The table lists the calculated width of the top valence band and c/a ratio of 16 crystals of two elements. All values were obtained with PBE in the unnamed code.

| crystal | top valence band width (eV) | c/a |
|---|---|---|
| Al2O3 (corundum) | 0.60 | 2.729 |
| TiO2 (anatase) | 0.84 | 2.555 |
| KF (NiAs type) | 0.27 | 1.764 |
| BN (wurtzite) | 5.37 | 1.654 |
| ZnS (wurtzite) | 2.03 | 1.640 |
| AgI (wurtzite) | 1.22 | 1.635 |
| CdS (wurtzite) | 1.55 | 1.628 |
| ZnO (wurtzite) | 1.71 | 1.614 |
| AlN (wurtzite) | 2.34 | 1.603 |
| SiS2 (I-42d) | 0.58 | 1.543 |
| HfO2 (P4_2/nmc) | 0.95 | 1.461 |
| ZrO2 (P4_2/nmc) | 0.87 | 1.459 |
| SiO2 (P4_12_12) | 0.63 | 1.396 |
| SiO2 (P3_121) | 0.57 | 1.097 |
| MgF2 (rutile) | 0.80 | 0.658 |
| SiO2 (rutile) | 2.56 | 0.635 |

A systematic dependence of the c/a ratio on the width of the top valence band cannot be identified from these data. The 4 crystals that contain silicon have a mean c/a ratio of 1.168, whereas the mean for the remaining crystals is 1.700.